## Calculated band gap, mean nearest-neighbour distance and interlayer binding energy of sheets that contain selenium

The following table gives the band gap, mean nearest-neighbour distance and interlayer binding energy of 11 sheets that contain selenium, as calculated in GPAW with LDA.

```
crystal	form	band gap (eV)	mean nearest-neighbour distance (Å)	binding energy of the two layers (J/m²)
TiSe2	parallel, Se over a deeper Se	0.000	2.51	0.31
Bi2Te2Se	parallel, Te over Se	0.380	3.02	0.29
GeSeS	turned 180°, S over Ge	0.000	2.45	0.21
GeSe	parallel, Ge over Ge	0.856	2.51	0.21
HfSeS	turned 180°, S over S	0.454	2.55	0.17
GaInSe2	turned 180°, Se over a hollow	1.008	2.53	0.16
GaSe	parallel, Se over Ga	1.548	2.43	0.15
BiAsTeSe2	turned 180°, Te over Se	0.364	2.80	0.12
MoSe2	turned 180°, Se over Se	1.445	2.50	0.09
WSeS	parallel, S over Se	1.162	2.43	0.08
In2SeS	parallel, S over Se	1.341	2.55	0.07
```

The band gap and the interlayer binding energy mostly move in opposite directions. A crystal with a larger band gap usually has a lower interlayer binding energy. One exception: GeSe has a larger band gap than BiAsTeSe2 (0.856 eV against 0.364 eV), while the interlayer binding energy of GeSe is higher (0.21 J/m² against 0.12 J/m²).

GaSe and WSeS likewise go against the tendency. With a band gap of 1.548 eV, GaSe is above WSeS at 1.162 eV. Even so, the interlayer binding energy of GaSe is higher: 0.15 J/m² against 0.08 J/m². At the upper end of the interlayer binding energy values is TiSe2, with 0.31 J/m². At the lower end is In2SeS, with 0.07 J/m².